### Computed effective hole mass, band gap, formation energy and mean nearest-neighbour distance for crystals that contain yttrium

The following table gives effective hole mass, band gap, formation energy and mean nearest-neighbour distance for 8 crystals that contain yttrium. The values were obtained with PBEsol, as implemented in VASP.

```
crystal	structure	hole mass (mₑ)	band gap (eV)	formation energy (eV/atom)	mean nearest-neighbour distance (Å)
YAlS3	Imma	0.59	1.2	-1.500	2.4485
YScGa2O6	P-3m1	1.14	2.7	-2.799	1.9811
YVNi2Sn2	R3m	1.17	0.4	-0.442	2.4777
YAl3In2N6	P3m1	0.63	1.1	-0.790	2.1694
YTi2NbO8	I-4	1.85	2.4	-3.144	1.8941
YGaN2	Cm	0.66	1.4	-1.008	2.0339
Y2Sc4AlGaN8	Fmmm	0.36	0.4	-1.608	2.1842
Y2Al2In3N7	R3m	0.90	1.4	-0.721	2.2618
```

The mean nearest-neighbour distance and the band gap tend to run in opposite directions: a larger mean nearest-neighbour distance usually comes with a smaller band gap. YAlS3 does not follow this tendency: its mean nearest-neighbour distance is larger than that of Y2Sc4AlGaN8 (2.4485 Å compared with 2.1842 Å), yet its band gap is larger (1.2 eV compared with 0.4 eV). The same holds for Y2Al2In3N7 relative to YAl3In2N6: the mean nearest-neighbour distance is larger for Y2Al2In3N7 (2.2618 Å vs. 2.1694 Å), whereas the band gap is larger (1.4 eV vs. 1.1 eV). Averaged over the 4 crystals that contain aluminium, the band gap is 1.0 eV, compared with 1.7 eV for the rest. Measured band gaps are usually larger than those calculated with PBEsol.